### Minimum direct gap, electron affinity and surface energy for a set of films with (100) faces that contain phosphorus

We ran PBE calculations in Quantum ESPRESSO for 16 films with (100) faces that contain phosphorus and report their minimum direct gap, electron affinity and surface energy in the following table.

```
crystal           crystal structure    film  minimum direct gap (eV)  electron affinity (eV)  surface energy (J/m²)
Al3AsP2(100)                 Pmn2_1   3.9 Å                     2.31                     3.7                    0.7
In5As2P3(100)                 I-4m2   6.4 Å                     0.94                     4.4                    0.6
GaInP2(100)                  Pmn2_1   4.0 Å                     2.05                     3.7                    0.4
In5As4P(100)                  I-4m2   4.3 Å                     1.44                     3.7                    0.4
Al4GaAs2P3(100)                Imm2   5.9 Å                     0.63                     5.0                    0.8
Ga2In3As2P3(100)               Imm2   8.3 Å                     1.04                     4.0                    0.5
Al4GaP5(100)                  I-4m2   5.8 Å                     0.59                     5.1                    0.9
Al2InP3(100)                   Imm2   8.0 Å                     1.77                     4.1                    0.8
SrZnPF(100)                  P4/nmm   8.1 Å                     1.30                     2.6                    0.7
Al2GaAs2P(100)                I-4m2   6.0 Å                     0.66                     5.0                    0.8
AlGa2P3(100)                 Cmc2_1  17.5 Å                     1.69                     3.8                    0.6
LiP5(100)                    Pna2_1   5.2 Å                     0.74                     3.9                    0.6
In5AsP4(100)                   Imm2   4.2 Å                     1.75                     3.6                    0.4
Al5As2P3(100)                  Imm2   4.0 Å                     2.19                     3.7                    0.6
Al2PN(100)                    P-4m2   5.3 Å                     0.94                     4.4                    1.2
Al2Ga3P5(100)                 I-4m2   3.9 Å                     2.07                     3.7                    0.6
```

In most cases, the crystal with the larger minimum direct gap has the smaller electron affinity. An example that does not fit is Al3AsP2(100), whose minimum direct gap (2.31 eV) is larger than that of SrZnPF(100) (1.30 eV), although its electron affinity (3.7 eV) is larger than that of SrZnPF(100) (2.6 eV). The largest electron affinity belongs to Al4GaP5(100), at 5.1 eV. The smallest belongs to SrZnPF(100), at 2.6 eV.